# Computed volumes per atom for crystals of space group Cm

We calculated the volumes per atom of 14 crystals of space group Cm. The calculations used PET-MAD-S 1.6+D3(BJ) and were run in UPET. Unlike the other columns, the mean atomic mass was not calculated. It is taken from the formula.

\begin{tabular}{lrr}
\hline
crystal & mean atomic mass (u) & volume per atom (Å³) \\
\hline
Bi3SbTe6 & 151 & 34.495 \\
Bi4TeSe5 & 136 & 29.778 \\
Al2Ga2InSb5 & 92 & 29.782 \\
Mo4TeSe4S3 & 77 & 20.190 \\
AlGa4Sb3P2 & 73 & 24.755 \\
Mo4Se5S3 & 73 & 19.722 \\
W3MoS4O4 & 70 & 14.868 \\
MoSeS & 69 & 19.337 \\
WMo2S6 & 63 & 17.796 \\
Al2GaIn3N6 & 46 & 12.866 \\
Si2SeS3 & 39 & 25.529 \\
AsP5 & 38 & 20.331 \\
HfTi3O8 & 38 & 12.487 \\
Al3GaO6 & 25 & 9.606 \\
\hline
\end{tabular}

The largest volume per atom belongs to Bi3SbTe6, at 34.495 Å³. The smallest belongs to Al3GaO6, at 9.606 Å³. The volume per atom and the mean atomic mass tend to rise together. A larger volume per atom usually comes with a higher mean atomic mass.

An exception to the trend: AsP5 has a larger volume per atom than W3MoS4O4 (20.331 Å³ against 14.868 Å³), but a lower mean atomic mass (38 u against 70 u). Si2SeS3 and Mo4Se5S3 also break the trend. Si2SeS3 has the larger volume per atom (25.529 Å³ against 19.722 Å³), but its mean atomic mass is lower (39 u against 73 u). The mean volume per atom is 29.677 Å³ for the 3 crystals that contain antimony, and 18.410 Å³ for the others.